This table holds calculated density, Poisson's ratio, longitudinal speed of sound and Debye temperature for 6 crystals of three elements. The calculations used SevenNet-l3i5 as implemented in SevenNet.

| crystal | structure | density (g/cm³) | Poisson's ratio | longitudinal speed of sound (km/s) | elastic Debye temperature (K) |
|---|---|---|---|---|---|
| ZrTeO4 | Cmmm | 5.577 | 0.320 | 6.556 | 466.4 |
| NbCuO3 | R-3c | 5.930 | 0.384 | 6.708 | 433.9 |
| Y3ScS4 | Pm-3m | 4.467 | 0.356 | 5.528 | 320.4 |
| InFe3C | Pm-3m | 8.475 | 0.404 | 6.221 | 373.1 |
| HfVNi2 | P4/mmm | 10.158 | 0.433 | 4.626 | 222.5 |
| Al7Co5Pt2 | P2/m | 8.316 | 0.370 | 5.657 | 371.5 |

A higher density mostly goes with a higher Poisson's ratio in this table. ZrTeO4 runs against this: its density is higher than that of Y3ScS4 (5.577 g/cm³ against 4.467 g/cm³), yet its Poisson's ratio is lower (0.320 against 0.356). HfVNi2 has the highest density in the table (10.158 g/cm³), and Y3ScS4 has the lowest density (4.467 g/cm³).